Screening results: change in volume per atom, substitution energy and distance to the site's neighbours for point defects in crystals that contain indium

The table below lists the change in volume per atom, substitution energy and distance to the site's neighbours of 10 point defects in crystals that contain indium, all calculated with PET-OMat-S in UPET.

| crystal | crystal structure | defect | change in volume (%) | substitution energy (eV) | mean distance to neighbours (Å) |
|---|---|---|---|---|---|
| MgIn2 | I4/mmm | Pb-doped, cell of 27 atoms | 2.302 | 0.359 | 3.314 |
| Na3In2Ag | Fd-3m | Cd-doped, cell of 24 atoms | 1.520 | 0.125 | 3.051 |
| InAg3 | Cu3Au type | Cd-doped, cell of 32 atoms | 0.898 | 0.106 | 3.033 |
| InAlSb2 | R3m | Hg-doped, cell of 28 atoms | -0.289 | 0.656 | 2.807 |
| Ga3InP4 | R3m | Se-doped, cell of 32 atoms | 1.202 | -0.025 | 2.580 |
| In4PN3 | P-43m | S-doped, cell of 32 atoms | 0.079 | -1.181 | 2.525 |
| AlInAs2 | P-4m2 | Ga-doped, cell of 32 atoms | -1.343 | -0.203 | 2.509 |
| Sc4InN5 | I4/m | Al-doped, cell of 30 atoms | -1.544 | 2.193 | 2.177 |
| InBiO3 | R3c | Ti-doped, cell of 40 atoms | -2.582 | -3.387 | 2.074 |
| Ga5In3N8 | P3m1 | Al-doped, cell of 48 atoms | -0.405 | -1.757 | 1.947 |

At the top of the range, the distance to the site's neighbours of Pb-doped MgIn2 is largest, at 3.314 Å. At the bottom sits Al-doped Ga5In3N8, with 1.947 Å. There is a general tendency for a larger change in volume per atom to come with a larger distance to the site's neighbours, with some exceptions. An exception to this trend shows up with Al-doped Sc4InN5 and Al-doped Ga5In3N8. Although Al-doped Sc4InN5 has the larger distance to the site's neighbours of the two (2.177 Å against 1.947 Å), its change in volume per atom is smaller, at -1.544 % against -0.405 %. For the 3 entries that contain nitrogen, the mean distance to the site's neighbours comes to 2.216 Å, while the remaining crystals average 2.767 Å.